## Calculated mean nearest-neighbour distance, band gap and formation energy for crystals of space group P-4m2

This report covers 9 crystals of space group P-4m2. Their mean nearest-neighbour distance, band gap and formation energy were obtained from r2SCAN calculations carried out with VASP.

```
crystal         mean nearest-neighbour distance (Å)  band gap (eV)  formation energy (eV/atom)
Ba3Zr3In2C2                                    2.65           0.00                       0.001
Pt2WMo5                                        2.57           0.00                      −0.090
CdSnP2                                         2.54           0.31                      −0.144
Fe3Ni3Pt2                                      2.58           0.00                      −0.221
TlCuSe2                                        2.49           0.00                      −0.299
Al3InAs2P2                                     2.44           1.65                      −0.599
Be2SeS                                         2.16           2.98                      −1.068
HfVRu2O8                                       1.95           0.00                      −2.043
Cs3RbAg2Bi2F12                                 2.47           3.05                      −2.487
```

In the formation energy column the two ends are Ba3Zr3In2C2 and Cs3RbAg2Bi2F12: Ba3Zr3In2C2 has the highest formation energy with 0.001 eV/atom, and Cs3RbAg2Bi2F12 the lowest formation energy with −2.487 eV/atom. A larger mean nearest-neighbour distance is usually found in the crystals with a higher formation energy, although not in every case. The tendency does not hold for Be2SeS and Cs3RbAg2Bi2F12. The formation energy of Be2SeS is higher, −1.068 eV/atom compared with −2.487 eV/atom, but its mean nearest-neighbour distance, 2.16 Å, is smaller than that of Cs3RbAg2Bi2F12, 2.47 Å.